Computed formation energy and band gap for crystals of three elements

Below are formation energy and band gap of 15 crystals of three elements, calculated with r2SCAN+D3(BJ) using the unnamed code.

```
crystal    structure  formation energy (eV/atom)  band gap (eV)
Ga2PN           Amm2                      0.0381           0.00
AlAgO2        P4/mmm                     −1.5418           0.00
Zr2SiGe       Pmn2_1                     −0.9687           0.00
In6AsN5         P31m                     −0.0995           0.00
VMo3S8          Imm2                     −1.0626           0.00
BaMo3Te3      P6_3/m                     −0.7197           0.00
NbMo3S8         Imm2                     −1.1112           0.00
Hg3SeS2         Imm2                     −0.2557           0.00
Sn6SbAs3        R-3m                      0.2687           0.00
Sn6As3P         R-3m                      0.2854           0.00
CaOs4Sb12       Im-3                     −0.1817           0.00
Sb2TeSe2        R-3m                     −0.1936           0.51
BiTeS2            C2                     −0.2347           0.79
BiTeI           P3m1                     −0.5339           1.50
TeH3C4        P2_1/c                      0.1768           2.11
```

There is no clear relation between the formation energy and the band gap in this table.